# Minimum direct gaps of crystals that contain oxygen

Tabulated are calculated minimum direct gaps (PBEsol+SOC, VASP) for 10 crystals that contain oxygen. The underlying crystal structures were obtained by relaxation with r2SCAN. The mean atomic mass is not a calculated result but follows from the formula.

| crystal | structure | mean atomic mass (u) | minimum direct gap (eV) |
|---|---|---|---|
| BaZrO3 | cubic perovskite | 55.3 | 3.26 |
| La2TaNbO8 | C2 | 56.6 | 3.92 |
| CaCdO2 | P4/nmm | 46.1 | 1.59 |
| HfSnO4 | P-4m2 | 60.2 | 2.07 |
| ZrHfO4 | Pc | 55.6 | 3.79 |
| HfO2 | fluorite | 70.2 | 3.71 |
| SiPb6O8 | F-43m | 93.3 | 2.27 |
| ZrO2 | fluorite | 41.1 | 3.70 |
| MgCdO2 | P4/nmm | 42.2 | 1.49 |
| LaAgO2 | R-3m | 69.7 | 2.98 |

- Minimum direct gap and mean atomic mass show no clear relation in this table.
- Crystals that contain zirconium (3 in total) average 3.58 eV in minimum direct gap, the others 2.58 eV.
- Among these crystals, La2TaNbO8 shows the largest minimum direct gap and MgCdO2 the smallest, with 3.92 eV and 1.49 eV.
- HfO2 and ZrO2 have nearly the same minimum direct gap (3.71 eV and 3.70 eV) but clearly different mean atomic masses (70.2 u and 41.1 u).